We compute the minimum direct gap and lattice parameter a of 11 crystals with the zinc-blende structure with optB88-vdW, using SIESTA, and collect the results in the table.

| crystal | minimum direct gap (eV) | a (Å) |
|---|---|---|
| BN | 8.9 | 3.6418 |
| SiC | 4.6 | 4.4135 |
| AlN | 4.3 | 4.4144 |
| BP | 3.5 | 4.5978 |
| BAs | 3.4 | 4.8635 |
| HfC | 0.3 | 5.0424 |
| ZrC | 0.6 | 5.0986 |
| SnC | 0.5 | 5.1434 |
| ZnSe | 1.1 | 5.7786 |
| ZnTe | 0.9 | 6.1486 |
| CdSe | 0.5 | 6.1886 |

A larger minimum direct gap tends to go with a smaller lattice parameter a in this set. An exception is ZnTe, whose minimum direct gap of 0.9 eV is larger than that of HfC (0.3 eV), while its lattice parameter a, 6.1486 Å, is larger than that of HfC, 5.0424 Å.

Another exception involves ZnSe and ZrC. Although the minimum direct gap of ZnSe is larger (1.1 eV against 0.6 eV), the lattice parameter a of ZnSe is larger than that of ZrC (5.7786 Å against 5.0986 Å). The mean minimum direct gap reaches 5.3 eV among the 3 crystals that contain boron and 1.6 eV among the rest.